In this exercise we work with 7 films that contain calcium, whose work function and density of states near the Fermi level were computed at the PBEsol level in Quantum ESPRESSO 7.5.

```json
[
  {"crystal": "BaSrCa8(110)", "crystal structure": "P4/m", "film": "18.6 Å", "work function (eV)": 2.764, "DOS within 0.2 eV of the Fermi level (states/eV per atom)": 1.37},
  {"crystal": "CaZnAg(001)", "crystal structure": "C2/m", "film": "21.1 Å", "work function (eV)": 2.967, "DOS within 0.2 eV of the Fermi level (states/eV per atom)": 0.54},
  {"crystal": "Ca3TlHg(100)", "crystal structure": "–", "film": "8 Å, Tl at the surface", "work function (eV)": 3.156, "DOS within 0.2 eV of the Fermi level (states/eV per atom)": 0.98},
  {"crystal": "CaLaCd2(110)", "crystal structure": "–", "film": "11 Å, Ca at the surface", "work function (eV)": 3.231, "DOS within 0.2 eV of the Fermi level (states/eV per atom)": 0.77},
  {"crystal": "CaLa2YCd4(110)", "crystal structure": "–", "film": "11 Å, Y at the surface", "work function (eV)": 3.396, "DOS within 0.2 eV of the Fermi level (states/eV per atom)": 1.00},
  {"crystal": "CaNiGeH(100)", "crystal structure": "P4/nmm", "film": "3.9 Å", "work function (eV)": 3.885, "DOS within 0.2 eV of the Fermi level (states/eV per atom)": 0.53},
  {"crystal": "CaSi2(10-11)", "crystal structure": "R-3m", "film": "12.9 Å", "work function (eV)": 3.942, "DOS within 0.2 eV of the Fermi level (states/eV per atom)": 0.41}
]
```

As a rule, though not without exceptions, a larger work function goes with a lower density of states near the Fermi level in this table. CaLa2YCd4(110) runs against this trend. Its work function is larger than that of CaZnAg(001) (3.396 eV against 2.967 eV), yet its density of states near the Fermi level is higher (1.00 states/eV per atom against 0.54 states/eV per atom).